Calculated mean nearest-neighbour distance and maximum zone-centre phonon frequency without LO shift of crystals that contain germanium

For 10 crystals that contain germanium we collect here the mean nearest-neighbour distance and maximum zone-centre phonon frequency without LO shift, obtained from calculations with PBE in Quantum ESPRESSO 7.5. The mean atomic mass is not a result of the calculations. It follows directly from the chemical formula.

```
crystal       structure  mean nearest-neighbour distance (Å)  mean atomic mass (u)  max. phonon at Γ, no LO shift (cm⁻¹)
TaGe        zinc blende                               2.5338                126.79                                   232
Ge3C              P-4m2                               2.1888                 57.48                                   531
Li2Be2GeS          P4mm                               2.3912                 22.77                                   525
Ga2Ge2O7          Fd-3m                               1.9325                 36.06                                   836
Ru4Ge3C              R3                               2.1905                 79.27                                   600
Co4Si3Ge             R3                               2.3318                 49.08                                   408
HfGeO4            P-4m2                               1.9579                 52.52                                   704
HfPtGe     half-Heusler                               2.6783                148.73                                   174
GeO2             P3_221                               1.7669                 34.88                                   887
SiGe3O8              P2                               1.8413                 31.16                                   787
```

There is a general tendency for the maximum zone-centre phonon frequency without LO shift to be lower where the mean nearest-neighbour distance is larger. Compare Li2Be2GeS with Co4Si3Ge. Although Li2Be2GeS has the larger mean nearest-neighbour distance (2.3912 Å versus 2.3318 Å), its maximum zone-centre phonon frequency without LO shift of 525 cm⁻¹ is higher than that of Co4Si3Ge, which is 408 cm⁻¹. The maximum zone-centre phonon frequency without LO shift is highest for GeO2 (887 cm⁻¹) and lowest for HfPtGe (174 cm⁻¹). Averaged over the 4 crystals that contain oxygen, the maximum zone-centre phonon frequency without LO shift is 804 cm⁻¹, compared with 412 cm⁻¹ for the remaining ones.